Crystals of space group P321 that contain oxygen: formation energy and lattice parameter a

The following values of the formation energy and lattice parameter a refer to 12 crystals of space group P321 that contain oxygen and were obtained from r2SCAN calculations performed with VASP. Unlike the other columns, the mean atomic mass is obtained from the formula alone and not from the calculations.

```json
[
  {"crystal": "HfGeO4", "mean atomic mass (u)": 53, "formation energy (eV/atom)": -2.606, "a (Å)": 5.41},
  {"crystal": "GeSnO4", "mean atomic mass (u)": 43, "formation energy (eV/atom)": -1.553, "a (Å)": 5.37},
  {"crystal": "HfSiO4", "mean atomic mass (u)": 45, "formation energy (eV/atom)": -3.244, "a (Å)": 5.31},
  {"crystal": "SnSiO4", "mean atomic mass (u)": 35, "formation energy (eV/atom)": -2.199, "a (Å)": 5.30},
  {"crystal": "ZrTiSi2O8", "mean atomic mass (u)": 27, "formation energy (eV/atom)": -3.155, "a (Å)": 5.29},
  {"crystal": "TiSiO4", "mean atomic mass (u)": 23, "formation energy (eV/atom)": -3.115, "a (Å)": 5.25},
  {"crystal": "ZrTiO2", "mean atomic mass (u)": 43, "formation energy (eV/atom)": -2.857, "a (Å)": 5.15},
  {"crystal": "SiGeO4", "mean atomic mass (u)": 27, "formation energy (eV/atom)": -2.386, "a (Å)": 5.10},
  {"crystal": "Si3GeO8", "mean atomic mass (u)": 24, "formation energy (eV/atom)": -2.712, "a (Å)": 5.06},
  {"crystal": "CaCO3", "mean atomic mass (u)": 20, "formation energy (eV/atom)": -2.451, "a (Å)": 4.99},
  {"crystal": "SnCO4", "mean atomic mass (u)": 32, "formation energy (eV/atom)": -0.797, "a (Å)": 4.65},
  {"crystal": "SiCO4", "mean atomic mass (u)": 17, "formation energy (eV/atom)": -1.781, "a (Å)": 4.42}
]
```

The mean atomic mass and the lattice parameter a tend to increase together: where the mean atomic mass is higher, the lattice parameter a is mostly larger too. SnCO4 and TiSiO4 illustrate that the relation is not strict: SnCO4 has the higher mean atomic mass of the two (32 u against 23 u), yet the smaller lattice parameter a (4.65 Å against 5.25 Å). The 3 crystals that contain carbon have a mean lattice parameter a of 4.69 Å, against 5.25 Å for the remaining entries. At the upper end of the lattice parameter a values stands HfGeO4, with 5.41 Å. At the lower end stands SiCO4, with 4.42 Å.